### Table: density and minimum direct gap of crystals that contain tin

For 10 crystals that contain tin, the density and minimum direct gap were calculated with PBEsol in Quantum ESPRESSO 7.5. The results are given below.

```
crystal            density (g/cm³)  minimum direct gap (eV)
BaSnO3 (R-3)                   6.3                    3.061
ZnSnO3 (Cm)                    6.5                    0.492
TaSn2BiO6 (R-3)                8.3                    2.129
TiSiSn2O8 (I-4m2)              5.4                    2.160
HfSn3O8 (C222)                 6.6                    2.491
SnF2 (rutile)                  4.6                    2.617
Si2GeSnO8 (P3)                 2.9                    2.954
ZrSn3O8 (I-42m)                7.0                    1.966
Si4Ge5Sn (I-4m2)               4.4                    0.150
Cd2SiSnP4 (I-4)                4.5                    1.147
```

Sorting by density does not produce any recognizable order in the minimum direct gap.